Below are density and mean nearest-neighbour distance of 15 crystals of four elements. The values come from SevenNet-l3i5 calculations run in SevenNet. The mean atomic mass column comes from the chemical formula, not from the calculations.

```
crystal,structure,mean atomic mass (u),density (g/cm³),mean nearest-neighbour distance (Å)
TaRuCN,P6_3mc,77,10.7,2.05
Hf2TiPb3O9,P4/mmm,78,9.4,2.19
HfNiRuSi2,Cccm,79,8.9,2.42
Zn2GePbO6,R3,51,7.3,1.98
La2CrNiO6,R-3,48,6.7,2.04
LaTiTeO2,P4/mmm,69,6.1,2.39
Sn3PbSeS3,P4/mmm,92,5.9,2.97
Zr2SiGeO8,C2/m,34,5.1,1.89
LiLaNb2O7,I-4m2,40,4.7,2.04
LiNbZnO4,P4_322,33,4.7,1.95
YScAl2O6,Imm2,28,4.7,1.96
Al3InAs3P,Amm2,56,3.9,2.46
Rb2KInF6,Fm-3m,44,3.6,2.39
Al4SbAs2P,P3m1,51,3.5,2.48
Cs2SiCl5F,I4mm,54,2.9,2.43
```

Mean nearest-neighbour distance ranges from 1.89 Å for Zr2SiGeO8 to 2.97 Å for Sn3PbSeS3. A larger mean nearest-neighbour distance generally goes with a higher mean atomic mass, though not in every case. The tendency does not hold for Al4SbAs2P and Hf2TiPb3O9. Despite a larger mean nearest-neighbour distance (2.48 Å against 2.19 Å), Al4SbAs2P has a lower mean atomic mass, 51 u against 78 u. TaRuCN (2.05 Å) and LiLaNb2O7 (2.04 Å) are close in mean nearest-neighbour distance, yet their mean atomic mass is 77 u and 40 u.